The maximum atomic spin moment and gap between filled and empty levels of 9 point defects in crystals that contain caesium were calculated with PBE. The program was CP2K. The results are in the table. The structures used here come from an earlier relaxation with PBEsol.

```
crystal      crystal structure                                      defect  max. spin moment of an atom (μB)  gap between filled and empty levels (eV)
CsCuO                     Cmcm                                     12.5% F                              0.34                                     0.362
CsAs4F13                   I-4                   O-doped, cell of 36 atoms                              0.47                                     1.035
Cs2S3                   Cmc2_1                                    16.7% As                              0.70                                     0.485
CsRbSiAs2                 Ima2                  Sn-doped, cell of 30 atoms                              0.70                                     0.229
Cs6ZnSnS6                   Cm                   P-doped, cell of 28 atoms                              0.80                                     0.144
Cs2LiInCl6               Fm-3m                                     8.33% O                              0.94                                     0.638
Cs5RbCl6                 P-3m1                   S-doped, cell of 36 atoms                              0.97                                     0.000
CsRbLiInCl6              F-43m                  Ti-doped, cell of 40 atoms                              1.05                                     0.000
CsMnCl3                    R3m  Cs vacancy (site 3 of 3), cell of 29 atoms                              4.65                                     0.000
```

Crystals with a larger maximum atomic spin moment mostly have a smaller gap between filled and empty levels. Compare Cs2LiInCl6 with 8.33% O and Sn-doped CsRbSiAs2. The maximum atomic spin moment is larger for Cs2LiInCl6 with 8.33% O, 0.94 μB against 0.70 μB. Still, the gap between filled and empty levels of Cs2LiInCl6 with 8.33% O is larger, 0.638 eV against 0.229 eV. On average, the gap between filled and empty levels is 0.076 eV for the crystals that contain rubidium, of which there are 3. It is 0.444 eV for the rest.